**The band gaps of crystals that contain gallium**

The table below gives the band gaps of 11 crystals that contain gallium, calculated with revPBE in SIESTA. The structures used here had already been relaxed with another method, PBEsol. The mean atomic mass in the table is not a calculated result. It follows directly from the chemical formula.

<table>
<tr><th>crystal</th><th>mean atomic mass (u)</th><th>band gap (eV)</th></tr>
<tr><td>GaInCuO4 (R3m)</td><td>44.6</td><td>0.000</td></tr>
<tr><td>Ga2In2AsN3 (Fmm2)</td><td>60.8</td><td>0.000</td></tr>
<tr><td>Ga3InSb2As2 (Pm)</td><td>89.7</td><td>0.000</td></tr>
<tr><td>GaInPt (half-Heusler)</td><td>126.5</td><td>0.000</td></tr>
<tr><td>Ga4In2AsP5 (Cm)</td><td>61.5</td><td>0.759</td></tr>
<tr><td>GaAs (zinc blende)</td><td>72.3</td><td>0.782</td></tr>
<tr><td>Al2GaIn3As3P3 (Cm)</td><td>65.5</td><td>1.255</td></tr>
<tr><td>GaAlP2 (R3m)</td><td>39.7</td><td>1.643</td></tr>
<tr><td>Al2GaP3 (Imm2)</td><td>36.1</td><td>1.674</td></tr>
<tr><td>Sc2Al3Ga2N7 (Cm)</td><td>29.2</td><td>2.095</td></tr>
<tr><td>GaAl3N4 (P3m1)</td><td>25.8</td><td>3.538</td></tr>
</table>

The 5 crystals that contain aluminium have a mean band gap of 2.041 eV. For the others the mean is 0.257 eV. In most cases, going to a crystal with a larger band gap brings a lower mean atomic mass. GaAs and GaInCuO4 run against this: GaAs has the larger band gap (0.782 eV against 0.000 eV), yet its mean atomic mass is higher (72.3 u against 44.6 u). Al2GaIn3As3P3 and Ga2In2AsN3 likewise do not follow the tendency. With 1.255 eV, Al2GaIn3As3P3 has the larger band gap (compared with 0.000 eV for Ga2In2AsN3), but the mean atomic mass of Al2GaIn3As3P3 is higher, 65.5 u as opposed to 60.8 u. With revPBE, calculated band gaps usually come out smaller than measured ones.